For each of 9 crystals that contain gallium, density and density of states near the Fermi level are given. These were obtained with r2SCAN, run in VASP.

```
crystal              density (g/cm³)  DOS within 0.2 eV of the Fermi level (states/eV per atom)
ScAl2GaSb4 (P4/mmm)             5.60                                                      0.458
Ga2SbAs (R3m)                   5.41                                                      0.016
MnGa4Ir3 (Im-3m)               13.56                                                      0.565
HfGa6W (C2/m)                  10.29                                                      0.272
GaPd2 (P-62m)                  10.62                                                      0.438
TiGaO3 (R3c)                    5.36                                                      0.600
GaInP2 (R-3m)                   5.47                                                      0.509
GaSn (Aem2)                     6.15                                                      0.373
Ga3Rh (Cu3Au type)              8.80                                                      0.563
```

Knowing the density of a crystal here says little about its density of states near the Fermi level. At 13.56 g/cm³, the density of MnGa4Ir3 is the highest in the table. The lowest is that of TiGaO3, at 5.36 g/cm³.